# Calculated band gap and density for crystals with the half-Heusler structure

Calculated band gap and density of 11 crystals with the half-Heusler structure (r2SCAN+D3(BJ), the unnamed code).

| crystal | band gap (eV) | density (g/cm³) |
|---|---|---|
| MgCuBi | 0.000 | 7.85 |
| KNaSe | 2.624 | 2.48 |
| CeTeO | 0.834 | 6.31 |
| LiZnP | 1.543 | 3.79 |
| LiCuS | 1.472 | 4.14 |
| LiMgBi | 0.000 | 5.98 |
| MgHgBi | 0.000 | 8.64 |
| NaLiSe | 3.288 | 2.78 |
| CeSeO | 1.129 | 6.34 |
| CeSO | 1.325 | 5.62 |
| CsNaSe | 2.002 | 3.28 |

A higher density tends to go with a smaller band gap, with some exceptions. CeSeO is an exception: its density is higher than that of LiMgBi (6.34 g/cm³ against 5.98 g/cm³), yet its band gap is larger (1.129 eV against 0.000 eV). Moving one element down its group does not shift the density in one direction: CeSO 5.62 g/cm³, CeSeO 6.34 g/cm³, CeTeO 6.31 g/cm³. The 3 crystals that contain sodium have a mean density of 2.85 g/cm³, the others one of 6.08 g/cm³. Of all entries, MgHgBi has the highest density and KNaSe the lowest density, at 8.64 g/cm³ and 2.48 g/cm³.